Shear modulus and maximum zone-centre phonon frequency without LO shift across a set of crystals that contain sulfur

Here we look at 8 crystals that contain sulfur. For each one, the table gives the shear modulus and maximum zone-centre phonon frequency without LO shift, calculated with LDA using CP2K.

| crystal | structure | shear modulus (GPa) | max. phonon at Γ, no LO shift (cm⁻¹) |
|---|---|---|---|
| GaCuS2 | P6_3/mmc | 21 | 475.63 |
| Al4Se3S | P3m1 | 19 | 473.18 |
| InS | P6_3/mmc | 18 | 299.30 |
| Sn3Se4S2 | Cm | 22 | 298.33 |
| ScBiTe2S | R3m | 30 | 245.92 |
| Ge2SnS3 | Cm | 27 | 234.02 |
| BiAsTe2S | R3m | 26 | 212.41 |
| Bi4Te4SeS | P2/m | 24 | 180.80 |

In this table, a higher shear modulus mostly comes with a lower maximum zone-centre phonon frequency without LO shift. We should read this as a tendency, since not every pair of crystals follows it. One exception is given by ScBiTe2S and Bi4Te4SeS, with values of shear modulus of 30 GPa and 24 GPa and values of maximum zone-centre phonon frequency without LO shift of 245.92 cm⁻¹ and 180.80 cm⁻¹. Here the crystal with the higher shear modulus, ScBiTe2S, has the higher maximum zone-centre phonon frequency without LO shift. Among these crystals, the maximum zone-centre phonon frequency without LO shift is highest for GaCuS2, where it reaches 475.63 cm⁻¹. It is lowest for Bi4Te4SeS, at 180.80 cm⁻¹.